## Table of films with (100) faces with mean nearest-neighbour distance and surface energy

The table below lists the mean nearest-neighbour distance and surface energy of 12 films with (100) faces, all calculated with LDA in VASP 6.6.1.

| crystal | crystal structure | film | mean nearest-neighbour distance (Å) | surface energy (J/m²) |
|---|---|---|---|---|
| TaWMo(100) | Fmm2 | 6.3 Å | 2.57 | 4.0 |
| W3Mo2(100) | C2/m | 19.2 Å | 2.64 | 3.8 |
| NbW(100) | Cmmm | 9.6 Å | 2.68 | 3.8 |
| Fe2Ni3(100) | C2/m | 10.6 Å | 2.38 | 3.0 |
| Al2W(100) | Cmmm | 7.3 Å | 2.63 | 2.0 |
| ZrO2(100) | P4_2/nmc | 5.3 Å | 2.07 | 2.0 |
| CoNi2Si6(100) | Immm | 5.6 Å | 2.28 | 1.8 |
| AlNi2Bi(100) | Pmn2_1 | 7.9 Å | 2.43 | 1.4 |
| IrSbS(100) | Pmn2_1 | 3.8 Å | 2.36 | 1.1 |
| VO2(100) | P4_2/mnm | 11.3 Å | 1.83 | 1.0 |
| GaIn2As3(100) | I-4m2 | 6.2 Å | 2.53 | 0.7 |
| Rb2PdTe2(100) | Immm | 7.9 Å | 2.88 | 0.7 |

The mean nearest-neighbour distance ranges from 1.83 Å for VO2(100) up to 2.88 Å for Rb2PdTe2(100). There is no clear trend linking surface energy and mean nearest-neighbour distance among the entries here.